**Calculated substitution energy and change in volume per atom for point defects in crystals that contain silicon**

We start from a table of 13 point defects in crystals that contain silicon. The columns give the substitution energy and change in volume per atom, which were obtained from r2SCAN calculations run in VASP 6.6.1.

```
crystal    crystal structure                      defect  substitution energy (eV)  change in volume (%)
BaSi6N8O                Imm2  Ga-doped, cell of 32 atoms                      4.22                  2.14
SnSiO4                  Cmmm  Bi-doped, cell of 24 atoms                      3.98                  3.72
Li2SiO3               Cmc2_1  Ge-doped, cell of 36 atoms                      3.73                  1.41
Zr3SiO8                 Cmmm  Nb-doped, cell of 24 atoms                      2.53                 -0.90
Ta2Si                 I4/mcm  Mn-doped, cell of 24 atoms                      1.41                  0.01
Ti3SiC2             P6_3/mmc   P-doped, cell of 48 atoms                      1.41                  1.89
Ti2Si3C5                P3m1   V-doped, cell of 30 atoms                      0.93                 -0.94
YRu2Si2               I4/mmm  Ge-doped, cell of 25 atoms                      0.62                  0.64
SiGe                  P6_3mc  Al-doped, cell of 32 atoms                      0.52                  0.79
SiGe7                   Amm2  Al-doped, cell of 32 atoms                      0.17                  0.15
WMoSi4                    P2  Ga-doped, cell of 36 atoms                      0.05                  0.52
Si10GeSn5                 P2  Ga-doped, cell of 32 atoms                     -0.10                 -1.41
Si3Sn                   P3m1  Ga-doped, cell of 36 atoms                     -0.41                 -1.60
```

Comparing the columns, crystals with a higher substitution energy mostly have a larger change in volume per atom as well. An exception appears with Nb-doped Zr3SiO8 and Al-doped SiGe. Although Nb-doped Zr3SiO8 has the higher substitution energy (2.53 eV against 0.52 eV), its change in volume per atom of -0.90 % is smaller than the 0.79 % of Al-doped SiGe.

The mean change in volume per atom is 1.59 % for the 4 crystals that contain oxygen and 0.01 % for those that do not. Reading down the change in volume per atom column, Bi-doped SnSiO4 has the largest value at 3.72 %, and Ga-doped Si3Sn has the smallest at -1.60 %. The defect energies are for neutral defects, with atoms exchanged with the pure elements.